Computed values for crystals of two elements: elastic constant C13 and Poisson's ratio

The table lists the elastic constant C13 and Poisson's ratio of 11 crystals of two elements. The values were calculated with PET-OMat-S in UPET.

```
crystal            C13 (GPa)  Poisson's ratio
In2Te5 (I4/m)             12            0.140
SiO2 (P3_121)             15            0.095
Mn5Sn3 (P6_3/mcm)         28            0.290
Al2Co (CdI2 type)         52            0.307
CuAg3 (I4/mmm)            87            0.410
AlNi (R-3m)               87            0.328
Zn3Pt2 (P6_3/mmc)        102            0.418
TiAs (NiAs type)         108            0.293
Al3W2 (I4/mmm)           122            0.326
V8Pt (I4/mmm)            151            0.366
Ta8Cr (I4/mmm)           162            0.403
```

The table shows a tendency. The higher the elastic constant C13, the higher the Poisson's ratio, in most cases. Al3W2 and CuAg3 are an exception. Al3W2 has the higher elastic constant C13 (122 GPa against 87 GPa). Yet its Poisson's ratio is lower, at 0.326 against 0.410. The Poisson's ratio ranges from 0.095 for SiO2 to 0.418 for Zn3Pt2.